The Fermi velocity, density and volume per atom shown below were computed for 7 crystals of space group P3m1 that contain nitrogen using PBEsol in Quantum ESPRESSO. The mean atomic mass is not a result of the calculations but follows directly from the chemical formula.

<table>
<tr><th>crystal</th><th>mean Fermi velocity (×10⁵ m/s)</th><th>mean atomic mass (u)</th><th>density (g/cm³)</th><th>volume per atom (Å³)</th></tr>
<tr><td>B2SbN</td><td>4.391</td><td>39.3</td><td>5.5</td><td>11.8</td></tr>
<tr><td>CrMoN2</td><td>2.585</td><td>44.0</td><td>8.3</td><td>8.9</td></tr>
<tr><td>Ni2BrN</td><td>2.326</td><td>52.8</td><td>6.4</td><td>13.8</td></tr>
<tr><td>ZrMoN2</td><td>2.259</td><td>53.8</td><td>8.2</td><td>10.9</td></tr>
<tr><td>TiTaN2</td><td>2.804</td><td>64.2</td><td>8.7</td><td>12.3</td></tr>
<tr><td>TaCrCN</td><td>2.832</td><td>64.7</td><td>11.2</td><td>9.6</td></tr>
<tr><td>NbWCN</td><td>3.928</td><td>75.7</td><td>11.9</td><td>10.5</td></tr>
</table>

Crystals with a higher density tend to have a higher mean atomic mass as well. Among the departures from this tendency is CrMoN2. Its density of 8.3 g/cm³ exceeds the 6.4 g/cm³ of Ni2BrN, whereas its mean atomic mass (44.0 u) is lower than the 52.8 u found for Ni2BrN. It may seem surprising that Ni2BrN is less dense than CrMoN2 while having heavier atoms. The explanation is the volume per atom: 13.8 Å³ for Ni2BrN against 8.9 Å³ for CrMoN2. As density equals mean atomic mass divided by volume per atom, the extra room settles the comparison. In terms of density, the table spans from B2SbN, at 5.5 g/cm³, up to NbWCN, at 11.9 g/cm³.